Listed below are the calculated maximum zone-centre phonon frequency without LO shift and Young's modulus of 16 crystals that contain arsenic. The calculations were done with PBE in GPAW 26.7.0.

| crystal | structure | max. phonon at Γ, no LO shift (cm⁻¹) | Young's modulus (GPa) |
|---|---|---|---|
| CaV2As2 | P-3m1 | 323.88 | 93.13 |
| Al3As2P | P3m1 | 420.43 | 105.57 |
| InAs | wurtzite | 202.59 | 63.42 |
| Na4VSbAs4 | I222 | 332.99 | 24.93 |
| InAs | zinc blende | 200.70 | 65.37 |
| AlIn2As3 | I-4m2 | 335.63 | 75.33 |
| Al2AsP | R3m | 410.67 | 108.44 |
| WSiAs | P4/nmm | 437.15 | 208.21 |
| Al2BSb2As | P3m1 | 573.82 | 98.41 |
| AlInBAs3 | P3m1 | 591.20 | 89.99 |
| In4As3P | P-43m | 282.55 | 66.78 |
| Ga2SbAs | P-4m2 | 228.02 | 80.83 |
| ZnSnAsP | Pmm2 | 300.74 | 86.34 |
| NiAs2 | fluorite | 166.83 | 80.23 |
| Al4As3P | P-43m | 385.81 | 104.03 |
| Al3SbAs2 | Imm2 | 342.31 | 89.06 |

Looking down the table, one sees that the maximum zone-centre phonon frequency without LO shift mostly follows the Young's modulus: crystals with a higher Young's modulus usually have a higher maximum zone-centre phonon frequency without LO shift. The trend does not hold for NiAs2 and Na4VSbAs4. Although NiAs2 has the higher Young's modulus of the two (80.23 GPa against 24.93 GPa), its maximum zone-centre phonon frequency without LO shift is lower than that of Na4VSbAs4 (166.83 cm⁻¹ against 332.99 cm⁻¹).

AlInBAs3 and Al3SbAs2 have nearly the same Young's modulus (89.99 GPa and 89.06 GPa), but their maximum zone-centre phonon frequency without LO shift differs clearly: 591.20 cm⁻¹ for AlInBAs3 and 342.31 cm⁻¹ for Al3SbAs2. The mean maximum zone-centre phonon frequency without LO shift is 437.12 cm⁻¹ for the 7 crystals that contain aluminium and 275.05 cm⁻¹ for all other entries. Among the crystals in the table, AlInBAs3 has the highest maximum zone-centre phonon frequency without LO shift (591.20 cm⁻¹) and NiAs2 has the lowest maximum zone-centre phonon frequency without LO shift (166.83 cm⁻¹).